The elastic constant C11, elastic constant C44 and elastic constant C12 of crystals that contain cadmium from calculation

Using SevenNet and SevenNet-l3i5+D3(BJ), we determined the elastic constant C11, elastic constant C44 and elastic constant C12 of 10 crystals that contain cadmium. The table summarizes these results.

```json
[
  {"crystal": "Cd3Br4F2 (I4/mmm)", "C11 (GPa)": 43.10, "C44 (GPa)": 3, "C12 (GPa)": 23},
  {"crystal": "Zn4CdTe5 (R3m)", "C11 (GPa)": 75.43, "C44 (GPa)": 14, "C12 (GPa)": 36},
  {"crystal": "Li6CdBr8 (Fm-3m)", "C11 (GPa)": 48.03, "C44 (GPa)": 18, "C12 (GPa)": 20},
  {"crystal": "MgCdS2 (I-42d)", "C11 (GPa)": 68.12, "C44 (GPa)": 22, "C12 (GPa)": 52},
  {"crystal": "Cs2CdS2O6 (R-3m)", "C11 (GPa)": 78.09, "C44 (GPa)": 15, "C12 (GPa)": 39},
  {"crystal": "MgZn3CdO5 (R3m)", "C11 (GPa)": 179.34, "C44 (GPa)": 23, "C12 (GPa)": 99},
  {"crystal": "CdTe (wurtzite)", "C11 (GPa)": 53.60, "C44 (GPa)": 9, "C12 (GPa)": 36},
  {"crystal": "MgCdGe2O6 (R3)", "C11 (GPa)": 309.81, "C44 (GPa)": 53, "C12 (GPa)": 140},
  {"crystal": "Zn4CdS5 (R3m)", "C11 (GPa)": 111.34, "C44 (GPa)": 20, "C12 (GPa)": 54},
  {"crystal": "Mg2CdHg2S5 (I-4m2)", "C11 (GPa)": 79.53, "C44 (GPa)": 20, "C12 (GPa)": 39}
]
```

Of the crystals listed, MgCdGe2O6 had the highest elastic constant C11 (309.81 GPa) and Cd3Br4F2 the lowest (43.10 GPa). The data showed a general tendency for the elastic constant C11 to be higher where the elastic constant C12 was higher. Against this tendency, the elastic constant C12 of MgCdS2 (52 GPa) exceeded that of Cs2CdS2O6 (39 GPa), while the elastic constant C11 of MgCdS2, at 68.12 GPa, was lower than that of Cs2CdS2O6, at 78.09 GPa. The mean elastic constant C11 was 189.08 GPa among the 3 crystals that contain oxygen and 68.45 GPa among the others.